### Table of density, formation energy, band gap and volume per atom for crystals that contain platinum

Quantum ESPRESSO calculations at the rVV10 level gave the density, formation energy, band gap and volume per atom of the 6 crystals that contain platinum listed here.

<table>
<tr><th>crystal</th><th>structure</th><th>density (g/cm³)</th><th>formation energy (eV/atom)</th><th>band gap (eV)</th><th>volume per atom (Å³)</th></tr>
<tr><td>AlPt</td><td>CsCl type</td><td>12.20</td><td>-0.87</td><td>0.0</td><td>15.1</td></tr>
<tr><td>TiPtSi</td><td>half-Heusler</td><td>8.62</td><td>-0.85</td><td>0.9</td><td>17.4</td></tr>
<tr><td>HfPtSi</td><td>half-Heusler</td><td>11.46</td><td>-0.90</td><td>1.2</td><td>19.4</td></tr>
<tr><td>ZrPtSi</td><td>half-Heusler</td><td>8.89</td><td>-0.93</td><td>1.3</td><td>19.6</td></tr>
<tr><td>Pt2TeSeS2</td><td>P3m1</td><td>8.41</td><td>0.03</td><td>0.0</td><td>21.7</td></tr>
<tr><td>PtMo3Te8</td><td>Pmm2</td><td>7.70</td><td>-0.06</td><td>0.0</td><td>27.0</td></tr>
</table>

Series with one element replaced down its group: TiPtSi 0.9 eV, ZrPtSi 1.3 eV, HfPtSi 1.2 eV. The band gap does not change monotonically. The formation energy tends to be lower where the band gap is larger. One exception: TiPtSi has a larger band gap than AlPt (0.9 eV against 0.0 eV), while its formation energy is higher (-0.85 eV/atom against -0.87 eV/atom).